I ran PBEsol0 calculations in VASP 6.6.1 for 10 point defects in crystals that contain phosphorus and collected their gap between filled and empty levels and maximum atomic spin moment in the table below. The crystal structures were relaxed beforehand with PBEsol.

| crystal | crystal structure | defect | gap between filled and empty levels (eV) | max. spin moment of an atom (μB) |
|---|---|---|---|---|
| Al6AsP5 | P3m1 | P vacancy (site 2 of 5), cell of 35 atoms | 0.0 | 0.07 |
| GaAlP2 | P3m1 | P vacancy (site 6 of 6), cell of 35 atoms | 0.0 | 0.12 |
| Al6InP7 | R3m | P vacancy (site 5 of 7), cell of 41 atoms | 0.0 | 0.09 |
| Ga3In2As3P2 | Cm | Ga vacancy (next to 2 As and 2 P), cell of 29 atoms | 0.6 | 0.21 |
| In4SbAs2P | Pmm2 | Sb vacancy, cell of 31 atoms | 1.0 | 0.04 |
| BaPS3 | P2_1/c | 25% Ge | 1.2 | 0.10 |
| Al2AsP | Cm | 8.33% Sn | 1.3 | 0.24 |
| Na3AlP2 | Ibam | Si-doped, cell of 24 atoms | 1.4 | 0.20 |
| Al3GaAs2P2 | Cm | Ti-doped, cell of 32 atoms | 2.4 | 0.85 |
| PH4F | P6_3mc | O-doped, cell of 36 atoms | 3.8 | 0.40 |

Maximum atomic spin moment and gap between filled and empty levels broadly move together. Most crystals with a larger maximum atomic spin moment also have a larger gap between filled and empty levels. I find that the P vacancy in GaAlP2 and the Sb vacancy in In4SbAs2P break the tendency. The P vacancy in GaAlP2 has the larger maximum atomic spin moment (0.12 μB to 0.04 μB), while its gap between filled and empty levels, 0.0 eV, is smaller than that of the Sb vacancy in In4SbAs2P, 1.0 eV. The maximum atomic spin moment ranges from 0.04 μB for the Sb vacancy in In4SbAs2P to 0.85 μB for Ti-doped Al3GaAs2P2.